**Computed Debye temperature and longitudinal speed of sound across crystals that contain chromium**

We ran MACE-MPA-0 calculations in MACE 0.3.16 for 12 crystals that contain chromium, and the table shows the resulting Debye temperature and longitudinal speed of sound. The mean atomic mass column needs no calculation of its own, since the formula fixes it.

| crystal | structure | mean atomic mass (u) | elastic Debye temperature (K) | longitudinal speed of sound (km/s) |
|---|---|---|---|---|
| CrRuAs2 | Pmc2_1 | 75.7 | 351 | 4.7 |
| CrCoAsP | P3m1 | 54.2 | 399 | 5.3 |
| Hf2CrCN2 | I4/mmm | 74.8 | 497 | 6.0 |
| CrAlWC | P6_3mc | 68.7 | 487 | 6.2 |
| HfTiCrN3 | Imm2 | 53.4 | 510 | 6.3 |
| Cr6Cu2CN | Fm-3m | 46.5 | 554 | 6.8 |
| TiCr2MoN4 | P2/m | 38.0 | 540 | 6.9 |
| Nb2CrCN2 | P-3m1 | 46.3 | 600 | 7.3 |
| CrWMoN3 | P3m1 | 62.3 | 617 | 7.5 |
| VCrP2 | Imm2 | 41.2 | 620 | 7.5 |
| MnCr2B2 | P4/mbm | 36.1 | 837 | 8.7 |
| CrB2 | P6_3/mmc | 24.5 | 1068 | 10.8 |

The highest longitudinal speed of sound in this set belongs to CrB2 (10.8 km/s). The lowest belongs to CrRuAs2 (4.7 km/s). Crystals with a higher Debye temperature tend to have a higher longitudinal speed of sound as well, though not in every case. One exception is Hf2CrCN2. Its Debye temperature is higher than that of CrAlWC (497 K against 487 K), yet its longitudinal speed of sound is lower (6.0 km/s against 6.2 km/s).